### Values of distance to the site's neighbours and change in volume per atom obtained for point defects in crystals that contain germanium

For 8 point defects in crystals that contain germanium, the distance to the site's neighbours and change in volume per atom were calculated with PBEsol using Quantum ESPRESSO 7.5, and the results are given in the following table.

| crystal | crystal structure | defect | mean distance to neighbours (Å) | change in volume (%) |
|---|---|---|---|---|
| Si3Ge5Sn2 | C2 | 20% C | 2.07 | -11.99 |
| Si9Ge5 | Imm2 | 11.1% P | 2.33 | -1.10 |
| SiGeSn2 | R3m | In-doped, cell of 28 atoms | 2.60 | -0.66 |
| SnGeSiC | P3m1 | Sb-doped, cell of 36 atoms | 2.27 | 0.61 |
| Ca2Cd6SiGe | P4mm | 16.7% In | 2.96 | 0.96 |
| Sc2SiGeO7 | Cm | 7.14% N | 1.72 | 1.26 |
| Mg2GeSnO6 | R3 | In-doped, cell of 40 atoms | 2.19 | 2.90 |
| SiGe5N8 | I-4 | 6.25% S | 2.26 | 4.84 |

Of the crystals in the table, Ca2Cd6SiGe with 16.7% In had the largest distance to the site's neighbours, at 2.96 Å, and Sc2SiGeO7 with 7.14% N the smallest, at 1.72 Å. Within this table, the distance to the site's neighbours showed no consistent dependence on the change in volume per atom.